**Table of Debye temperature and Poisson's ratio for crystals that contain magnesium**

Below are the Debye temperature and Poisson's ratio of 7 crystals that contain magnesium. The values come from PET-OMAD-S calculations done in UPET 0.3.1, not from measurement.

| crystal | elastic Debye temperature (K) | Poisson's ratio |
|---|---|---|
| MgCdHgSe3 (P3m1) | 166.63 | 0.38 |
| Mg2ZnCdHg2Te6 (Pmm2) | 151.22 | 0.36 |
| Mg2AuRh (P4/mmm) | 260.55 | 0.35 |
| MgAg (R-3m) | 248.80 | 0.34 |
| Mg5Ge3H (I4/mcm) | 362.36 | 0.28 |
| Mg4HfN4 (P-43m) | 547.94 | 0.27 |
| Mg2Si (antifluorite) | 535.71 | 0.19 |

As a rule, the Poisson's ratio tends to be lower where the Debye temperature is higher. Against the tendency, the Poisson's ratio of MgCdHgSe3 is higher than that of Mg2ZnCdHg2Te6 (0.38 against 0.36), even though MgCdHgSe3 has the higher Debye temperature (166.63 K against 151.22 K). Mg4HfN4 has the highest Debye temperature in the table, 547.94 K, and Mg2ZnCdHg2Te6 the lowest, 151.22 K.